# Crystals that contain boron: formation energy and minimum direct gap

Listed below are 11 crystals that contain boron together with their formation energy and minimum direct gap. The values come from LDA calculations performed in CP2K. These results do not indicate whether every crystal listed can be made. Some of them exist only on paper.

```
crystal     structure  formation energy (eV/atom)  minimum direct gap (eV)
AlGaBN3          P3m1                      -1.078                     3.57
Al2GaBN4         Pmm2                      -1.269                     3.00
InB2N3       P6_3/mcm                      -0.772                     2.25
B5Sb2P3           R3m                       0.018                     1.59
B2PN             P3m1                      -0.478                     1.24
B6PN5           P-62m                      -1.053                     0.95
InBN2            P3m1                      -0.163                     0.93
Al2GaB3P6        P3m1                      -0.230                     0.78
Al2InBAs4          Pm                      -0.165                     0.55
B4AsN3          P-6m2                      -0.025                     0.37
Al2GaB3As6       P3m1                      -0.001                     0.20
```

- Of all entries, B5Sb2P3 shows the highest formation energy (0.018 eV/atom). At the other end stands Al2GaBN4, with -1.269 eV/atom.
- Crystals with a larger minimum direct gap tend to have a lower formation energy, although the trend is not without exceptions.
- One departure concerns B5Sb2P3 and Al2GaB3P6. The minimum direct gap is 1.59 eV for B5Sb2P3 and 0.78 eV for Al2GaB3P6, while the formation energy is 0.018 eV/atom and -0.230 eV/atom respectively, so the formation energy of B5Sb2P3 is higher despite the larger minimum direct gap.